### Computed values of mean nearest-neighbour distance and net spin moment per atom in films that contain manganese

This table covers 10 films that contain manganese. For each crystal it gives mean nearest-neighbour distance and net spin moment per atom. The values come from LDA calculations run in GPAW.

```
crystal,crystal structure,film,mean nearest-neighbour distance (Å),net moment per atom (μB)
Mn3Ga(0001),P6_3/mmc,6.1 Å,2.3538,0.14
TaMnGe4(100),C2/m,12.2 Å,2.5486,0.20
MnAl2Ni(110),P4/mmm,5.9 Å,2.4224,0.57
MnZnTe2(001),Pnnm,6.3 Å,2.5741,0.80
MnGaSn(100),P4/nmm,8.1 Å,2.5084,0.81
Mn3P2Te(100),–,"8 Å, Te at the surface",2.3011,0.84
V2Mn2O7(010),C2/m,8.5 Å,1.7568,0.91
MnPdGe(10-10),P-62m,4.0 Å,2.5202,1.28
Li2Mn(0001),–,"15 Å, Mn at the surface",2.8052,1.38
MnSe(001),rock salt,10.2 Å,2.4882,1.95
```

Of all crystals in the table, MnSe(001) has the largest net spin moment per atom, with 1.95 μB. Mn3Ga(0001) has the smallest, with 0.14 μB. No clear tendency links the mean nearest-neighbour distance to the net spin moment per atom in these data. TaMnGe4(100) and MnPdGe(10-10) have nearly the same mean nearest-neighbour distance, 2.5486 Å and 2.5202 Å. Their net spin moment per atom differs clearly, with 0.20 μB for TaMnGe4(100) and 1.28 μB for MnPdGe(10-10).